Here we give the density and band gap of 9 crystals that contain oxygen. The values come from r2SCAN calculations in VASP. The calculations do not give the mean atomic mass. We obtain it from the formula.

| crystal | density (g/cm³) | mean atomic mass (u) | band gap (eV) |
|---|---|---|---|
| La2TaNbO8 (P2) | 6.82 | 56.6 | 3.956 |
| LuTa2AlO8 (P2) | 8.53 | 57.7 | 4.207 |
| VCuO4 (Imma) | 4.57 | 29.7 | 0.354 |
| SrMoSnO6 (P312) | 5.08 | 44.3 | 2.378 |
| Ba2Ta2O7 (Imma) | 7.61 | 68.1 | 3.434 |
| HfTiO4 (Cm) | 6.08 | 48.4 | 3.506 |
| TaNbAl2O8 (Immm) | 6.11 | 38.0 | 2.027 |
| YBi2ClO4 (P4/mmm) | 7.52 | 75.8 | 1.837 |
| Ba2SrSi6N2O12 (P3) | 4.03 | 32.6 | 5.320 |

In this table, the mean atomic mass and the band gap show no clear relation. The band gap is largest for Ba2SrSi6N2O12 (5.320 eV) and smallest for VCuO4 (0.354 eV).